r2SCAN calculations in VASP gave the maximum atomic spin moment and maximum gap near the Fermi level listed here for 8 point defects in crystals that contain oxygen. Each structure was first relaxed with PBE.

| crystal | crystal structure | defect | max. spin moment of an atom (μB) | max. gap near the Fermi level (eV) |
|---|---|---|---|---|
| HfO2 | P2_1/c | Hf vacancy, cell of 23 atoms | 0.7 | 3.44 |
| ScInO3 | R32 | Sc vacancy, cell of 39 atoms | 0.5 | 2.91 |
| Ba2SnPbO6 | C2/m | Ba vacancy, cell of 29 atoms | 0.2 | 1.33 |
| SiGeO4 | Cc | 25% Al | 0.2 | 4.37 |
| YTaO4 | C2/c | Ta vacancy, cell of 23 atoms | 1.0 | 3.07 |
| Ba2ScTaO6 | Amm2 | 16.7% P | 0.4 | 0.86 |
| CaH2O2 | – | Ca vacancy, sheet, cell of 34 atoms | 0.3 | 4.48 |
| KNbO3 | R3m | Ti-doped, cell of 35 atoms | 0.1 | 2.61 |

The maximum atomic spin moment does not follow the maximum gap near the Fermi level in any clear way here.